Results for crystals of three elements: volume per atom, elastic constant C11 and elastic constant C12

Below: volume per atom, elastic constant C11 and elastic constant C12 for 12 crystals of three elements, as calculated with PET-OMAD-S in UPET.

```
crystal,structure,volume per atom (Å³),C11 (GPa),C12 (GPa)
KLiO,I4/mmm,19.495,43,26
In2AgSn2,I4/mmm,23.841,68,43
ZnSiSb2,P3m1,27.256,78,53
ZnAl2Se4,spinel,20.979,99,58
HfInAu,half-Heusler,21.724,185,95
TaBiS2,R-3m,19.356,215,77
TiCoSb,half-Heusler,16.412,266,94
CaTiO3,cubic perovskite,11.322,355,97
W2Si3C5,R3m,11.246,370,140
TaW6Mo,R-3m,15.860,421,204
AuIrMo6,Pm-3,15.304,461,163
Nb4VC5,R-3m,10.568,464,164
```

At the top of the range for volume per atom stood ZnSiSb2 with 27.256 Å³, and at the bottom stood Nb4VC5 with 10.568 Å³. The table showed a tendency for the elastic constant C11 to be lower in crystals whose volume per atom was larger.

ZnSiSb2 and KLiO were one exception. Although ZnSiSb2 had the larger volume per atom (27.256 Å³, against 19.495 Å³ for KLiO), its elastic constant C11 of 78 GPa was higher than the 43 GPa of KLiO. KLiO and TaBiS2 had nearly the same volume per atom (19.495 Å³ and 19.356 Å³) but clearly different values of elastic constant C11 (43 GPa and 215 GPa).